**Films with (001) faces and their calculated density of states near the Fermi level and work function**

Listed here are 12 films with (001) faces with their density of states near the Fermi level and work function, calculated at the r2SCAN level using GPAW. All structures had first been relaxed using PBE.

| crystal | crystal structure | film | DOS within 0.2 eV of the Fermi level (states/eV per atom) | work function (eV) |
|---|---|---|---|---|
| Rh(001) | – | 12 Å, Rh at the surface | 1.4 | 5.038 |
| Na(001) | Pm-3n | 14.1 Å | 0.5 | 2.596 |
| ZrSi2(001) | Cmcm | 5.5 Å | 0.5 | 4.321 |
| Ta(001) | bcc | 10.0 Å | 0.8 | 3.782 |
| SiC(001) | rock salt | 12.2 Å | 0.2 | 4.634 |
| In(001) | – | 7 Å, In at the surface | 0.5 | 4.276 |
| W(001) | – | 14 Å, W at the surface | 0.7 | 4.089 |
| WMo6(001) | C2/m | 5.2 Å | 1.2 | 3.706 |
| WSiGe(001) | Cmcm | 4.6 Å | 0.8 | 4.830 |
| WB(001) | Cmcm | 6.2 Å | 0.6 | 4.464 |
| AlPt(001) | P2_13 | 9.8 Å | 0.3 | 4.562 |
| Te(001) | Pm-3m | 16.0 Å | 0.6 | 4.738 |

The work function is largest for Rh(001) and smallest for Na(001), with values of 5.038 eV and 2.596 eV. No clear trend links the work functions in the table to the densities of states near the Fermi level.